# Crystals of space group P4/mmm that contain iridium compared by volume per atom and electron–phonon coupling constant

We calculated the volume per atom and electron–phonon coupling constant of 14 crystals of space group P4/mmm that contain iridium with r2SCAN, running the calculations in the unnamed code. The table gathers the results.

| crystal | volume per atom (Å³) | electron–phonon coupling λ |
|---|---|---|
| TaCuIr2 | 14.35 | 0.141 |
| AlGaIr2 | 13.62 | 0.174 |
| Al4CuIr5 | 13.29 | 0.209 |
| In2Ir | 20.38 | 0.224 |
| NbRhIr2 | 14.70 | 0.236 |
| IrW | 14.88 | 0.365 |
| Al2CuIr | 13.17 | 0.401 |
| TiAl5Ir | 16.13 | 0.435 |
| Al2Ir | 16.93 | 0.437 |
| IrRu | 13.85 | 0.540 |
| Ti5Ir3 | 15.15 | 0.555 |
| Pt3Ir | 15.03 | 0.605 |
| CuIr | 13.06 | 0.684 |
| TaAlIr2 | 14.61 | 0.711 |

The electron–phonon coupling constant and the volume per atom do not follow each other in any clear way across these crystals. Scanning the electron–phonon coupling constant column, you will find the largest value for TaAlIr2, at 0.711, and the smallest for TaCuIr2, at 0.141.